For each of 11 point defects in crystals that contain sulfur, the distance to the site's neighbours and change in volume per atom were calculated with PET-OMat-S, using UPET, and are entered in the table.

| crystal | crystal structure | defect | mean distance to neighbours (Å) | change in volume (%) |
|---|---|---|---|---|
| BaLa2MnS5 | I4/mcm | Zr-doped, cell of 36 atoms | 2.8225 | −2.3 |
| ZnCd5Se2S4 | Cm | Cl-doped, cell of 24 atoms | 2.8134 | 2.1 |
| SnSeS | Cm | 25% As | 2.7436 | −0.2 |
| CdBiS2Br | C2/m | As-doped, cell of 30 atoms | 2.7234 | 1.1 |
| Mg2SeS | F-43m | Cl-doped, cell of 32 atoms | 2.6984 | 0.9 |
| Cd3SeS2 | P3m1 | 25% As | 2.6761 | −0.1 |
| CaMgS2 | R-3m | Cu-doped, cell of 28 atoms | 2.6551 | −0.6 |
| BeCd3Se2S2 | Cmm2 | In-doped, cell of 32 atoms | 2.5880 | 3.7 |
| MgHgS2 | Cm | Au-doped, cell of 32 atoms | 2.5782 | 0.2 |
| Mg2Zn4Se3S3 | P3m1 | Cu-doped, cell of 36 atoms | 2.3960 | −0.2 |
| Zn2SeS | I-42m | 25% P | 2.3403 | 0.6 |

The largest distance to the site's neighbours in the table is that of Zr-doped BaLa2MnS5 (2.8225 Å), the smallest that of Zn2SeS with 25% P (2.3403 Å). Plotted against the distance to the site's neighbours, the change in volume per atom would show no clear pattern for these entries. For the 3 entries that contain zinc, the mean distance to the site's neighbours comes to 2.5166 Å, against 2.6857 Å for the others. For In-doped BeCd3Se2S2 and Au-doped MgHgS2 the distance to the site's neighbours is almost equal (2.5880 Å, 2.5782 Å), while the change in volume per atom is 3.7 % for the first and 0.2 % for the second.